Computed formation energy, transverse speed of sound and maximum zone-centre phonon frequency without LO shift for a set of crystals of space group Pmm2

Calculated values of the formation energy, transverse speed of sound and maximum zone-centre phonon frequency without LO shift are presented for 9 crystals of space group Pmm2. The calculations were carried out with UPET at the PET-OMAD-S level.

| crystal | formation energy (eV/atom) | transverse speed of sound (km/s) | max. phonon at Γ, no LO shift (cm⁻¹) |
|---|---|---|---|
| WMoN2 | -0.4179 | 3.0 | 539.79 |
| YHf2Nb | 0.2134 | 1.1 | 159.70 |
| Al8CuRuMo2 | -0.1098 | 3.5 | 428.80 |
| Ta2SiGe | -0.2733 | 2.0 | 382.26 |
| Ta2NbVC4 | -0.6008 | 3.8 | 714.15 |
| TaVN2 | -1.3281 | 4.4 | 625.88 |
| TaNb3Sb4 | -0.1850 | 2.6 | 246.42 |
| Ti3WSi2Ge2 | -0.4185 | 3.0 | 405.78 |
| Si5Ge6Pb | 0.0872 | 2.8 | 392.54 |

Of the crystals considered, TaVN2 has the highest transverse speed of sound, at 4.4 km/s, whereas YHf2Nb has the lowest, at 1.1 km/s. A higher maximum zone-centre phonon frequency without LO shift is, for the most part, accompanied by a higher transverse speed of sound. Comparing WMoN2 with Al8CuRuMo2 illustrates a departure from the trend. With a maximum zone-centre phonon frequency without LO shift of 539.79 cm⁻¹ against 428.80 cm⁻¹, WMoN2 might be expected to follow the pattern, yet its transverse speed of sound of 3.0 km/s is lower than the 3.5 km/s found for Al8CuRuMo2.